## Crystals that contain oxygen: volume per atom and density

For 9 crystals that contain oxygen I computed the volume per atom and density with PBE in the unnamed plane-wave code, and the results are collected in the table below. Unlike the other columns, the mean atomic mass is simply worked out from the formula.

| crystal | structure | volume per atom (Å³) | mean atomic mass (u) | density (g/cm³) |
|---|---|---|---|---|
| ZnTlO2 | P4/mmm | 14.3 | 75.44 | 8.77 |
| In2O3 | Ia-3 | 13.6 | 55.53 | 6.77 |
| Sn2TeO | P6/mmm | 25.2 | 95.25 | 6.26 |
| Cd3O2 | P6/mmm | 21.4 | 73.85 | 5.73 |
| CdSb2O4 | Pbam | 17.5 | 59.99 | 5.71 |
| Ga2SnO3 | I4/mmm | 17.7 | 51.03 | 4.79 |
| SiO2 | Pbcn | 7.9 | 20.03 | 4.22 |
| Be2SeO4 | P1 | 12.2 | 23.00 | 3.12 |
| CaO | P3_212 | 17.2 | 28.04 | 2.71 |

ZnTlO2 has the highest density in the table at 8.77 g/cm³, while CaO has the lowest at 2.71 g/cm³. On the whole, a higher mean atomic mass goes along with a higher density in this set.

One pair that goes against the trend is Cd3O2 and In2O3. The mean atomic mass is 73.85 u for Cd3O2 and 55.53 u for In2O3, while the density is 5.73 g/cm³ and 6.77 g/cm³, so the density of Cd3O2 is lower despite its higher mean atomic mass. The lower density of Cd3O2 is explained entirely by how much room its atoms take up. Its volume per atom is 21.4 Å³, against 13.6 Å³ for In2O3, and since density is mean atomic mass divided by that volume, this outweighs the heavier atoms of Cd3O2.

PBE usually gives volumes slightly larger than measured, and so densities that are slightly too low.